Volumes per atom of crystals of space group P3m1

For 8 crystals of space group P3m1, the volumes per atom given below were obtained from PBEsol calculations carried out in the unnamed code. No calculation is needed for the mean atomic mass, which follows from the composition given by the formula. Calculations of this kind do not show whether all of these crystals can be made, and some of them exist only on paper.

| crystal | volume per atom (Å³) | mean atomic mass (u) |
|---|---|---|
| MgZnTe2 | 30.57 | 86 |
| Cd3TeS2 | 27.63 | 88 |
| ScGaAs2 | 25.35 | 66 |
| Ba4AlGa3Si4H4 | 19.99 | 56 |
| Al2InP2N | 18.46 | 41 |
| NiCuSe2 | 18.02 | 70 |
| CaZn5CdCo5 | 14.30 | 65 |
| LiVSO | 11.01 | 26 |

MgZnTe2 and LiVSO mark the two ends of the volume per atom range, at 30.57 Å³ and 11.01 Å³ respectively. Volume per atom and mean atomic mass are positively correlated in this set: crystals whose volume per atom is larger mostly have a higher mean atomic mass. One exception concerns Ba4AlGa3Si4H4 and NiCuSe2. The volume per atom is larger for Ba4AlGa3Si4H4 (19.99 Å³) than for NiCuSe2 (18.02 Å³), whereas the mean atomic mass is lower for Ba4AlGa3Si4H4 (56 u) than for NiCuSe2 (70 u). The comparison of Al2InP2N with CaZn5CdCo5 also departs from the trend. Although the volume per atom of Al2InP2N is larger (18.46 Å³ compared with 14.30 Å³), its mean atomic mass of 41 u is lower than the 65 u found for CaZn5CdCo5.